Calculated ionisation energy and minimum direct gap of single layers

The table lists ionisation energy and minimum direct gap for 16 single layers. All values were calculated with PW91 in GPAW. The crystal structures were relaxed beforehand with PBEsol.

```
crystal,ionisation energy (eV),minimum direct gap (eV)
GeSnSe4,5.8,0.41
ZrSeS,5.7,0.45
Ti2Se3S,6.1,0.46
HfSeS,5.7,0.58
HfTeSe,5.3,0.65
GeSnBi4Se8,5.4,0.89
GeSnBi4Te8,4.9,0.99
BiSb3S6,5.9,1.09
WMoS4,5.9,1.81
InI,4.7,2.08
KBiCl4,7.4,2.86
NaBiCl4,7.6,3.05
CaMg2I6,6.5,3.72
PbSO4,6.8,3.75
SnSO4,7.7,4.45
CaMg2Cl6,8.3,5.59
```

Minimum direct gap ranges from 0.41 eV for GeSnSe4 up to 5.59 eV for CaMg2Cl6. Crystals with a higher ionisation energy mostly have a larger minimum direct gap as well. The trend does not hold for Ti2Se3S and InI. Although the ionisation energy of Ti2Se3S is higher (6.1 eV versus 4.7 eV), its minimum direct gap is smaller (0.46 eV versus 2.08 eV). The tendency also fails for GeSnSe4 and GeSnBi4Te8. Although GeSnSe4 has the higher ionisation energy of the two (5.8 eV versus 4.9 eV), its minimum direct gap is smaller: 0.41 eV against 0.99 eV. Split by whether they contain selenium, the crystals differ in mean minimum direct gap: 0.57 eV for those 6, 2.94 eV for the others.